# Table of density, formation energy and volume per atom for crystals with the cubic perovskite structure

This table holds calculated density, formation energy and volume per atom for 13 crystals with the cubic perovskite structure. The method is PBE, and the program is CP2K. The mean atomic mass is read off the formula. It is not an output of the calculations.

| crystal | density (g/cm³) | mean atomic mass (u) | formation energy (eV/atom) | volume per atom (Å³) |
|---|---|---|---|---|
| AlGaO3 | 4.84 | 29 | -1.5265 | 9.924 |
| AlBiO3 | 8.58 | 57 | -2.0110 | 10.993 |
| LiWO3 | 6.83 | 48 | -2.1295 | 11.613 |
| LiMgF3 | 2.38 | 18 | -3.0294 | 12.307 |
| SrTiO3 | 4.95 | 37 | -3.1546 | 12.310 |
| BaCrO3 | 6.31 | 47 | -2.3020 | 12.484 |
| CaSnO3 | 5.06 | 41 | -1.8839 | 13.565 |
| NbPbO3 | 8.38 | 70 | -1.9758 | 13.789 |
| SrSnO3 | 5.95 | 51 | -2.0304 | 14.191 |
| HfPbO3 | 10.13 | 87 | -2.5989 | 14.215 |
| PbZrO3 | 7.76 | 69 | -2.4501 | 14.819 |
| BaSnO3 | 6.80 | 61 | -2.0504 | 14.849 |
| LaTlO3 | 7.97 | 78 | -1.4225 | 16.305 |

The volume per atom ranges from 9.924 Å³ for AlGaO3 up to 16.305 Å³ for LaTlO3. Crystals with a larger volume per atom mostly have a higher mean atomic mass too.

CaSnO3 and AlBiO3 go against this. CaSnO3 has the larger volume per atom, 13.565 Å³ to 10.993 Å³, while its mean atomic mass of 41 u is lower than the 57 u of AlBiO3. SrTiO3 against LiWO3 is another exception. SrTiO3 has the larger volume per atom, 12.310 Å³ against 11.613 Å³, yet its mean atomic mass is lower: 37 u against 48 u. Swapping one element for the next one down its group raises the volume per atom each time: CaSnO3 13.565 Å³, SrSnO3 14.191 Å³, BaSnO3 14.849 Å³.